The table below lists Debye temperature, linear thermal expansion coefficient at 300 K and volume per atom for 13 crystals of three elements, all calculated with PET-OMAD-S in UPET 0.3.1.

```
crystal,elastic Debye temperature (K),linear thermal expansion at 300 K (×10⁻⁶/K),volume per atom (Å³)
TiBeSi (P6_3/mmc),656.2,7.8,12.3
Al2NiCu (R3m),370.5,18.0,13.0
Sr3CaF8 (Pm-3m),400.6,19.5,15.2
GaB3As4 (P-43m),498.2,4.9,15.7
Y2PS (P4/mmm),400.0,8.0,21.2
Lu3PbC (Pm-3m),270.3,9.2,21.3
IrSbTe (P2_13),308.1,6.9,22.0
BaSrAl8 (Cmmm),294.1,19.2,22.3
Na4ICl3 (Pm-3m),245.3,45.6,25.3
La2PS (P4/mmm),247.0,14.2,25.8
LiYTe2 (R-3m),222.7,21.0,27.5
Sc2CdSe4 (I-4),147.2,-4.6,28.8
Cd4Te3Se (P-4m2),161.1,7.2,32.6
```

Of all the crystals listed, TiBeSi has the highest Debye temperature (656.2 K) and Sc2CdSe4 the lowest (147.2 K). Sorting by Debye temperature mostly sorts by volume per atom in reverse: crystals with a higher Debye temperature generally show a smaller volume per atom. GaB3As4 goes against this: its Debye temperature is higher than that of Al2NiCu (498.2 K against 370.5 K), yet its volume per atom is larger (15.7 Å³ against 13.0 Å³). The 3 crystals that contain tellurium have a mean Debye temperature of 230.6 K, against 352.9 K for the rest.